## Results for crystals that contain boron: effective electron mass and minimum direct gap

The table below lists the effective electron mass and minimum direct gap of 7 crystals that contain boron, calculated with r2SCAN in Quantum ESPRESSO. The atomic positions and cell parameters were fixed at the result of a preceding relaxation with rev-vdW-DF2. Mean atomic masses are included for reference. They follow from the formula and are not outputs of the calculations.

```
crystal,mean atomic mass (u),electron mass (mₑ),minimum direct gap (eV)
AlB2N3 (Fmm2),15.10,0.64,4.2
ScB2N3 (Fmm2),18.10,0.53,2.6
BN (P6_3/mmc),12.41,0.55,4.2
BN (P-6m2),12.41,0.79,5.1
BP (P-6m2),20.89,0.34,1.0
AlBN2 (Pmma),16.45,0.46,3.0
AlBN2 (P3m1),16.45,0.52,3.4
```

There is a general tendency for the minimum direct gap to be smaller in crystals with a higher mean atomic mass. The largest minimum direct gap in the table belongs to BN (P-6m2) (5.1 eV), the smallest to BP (1.0 eV).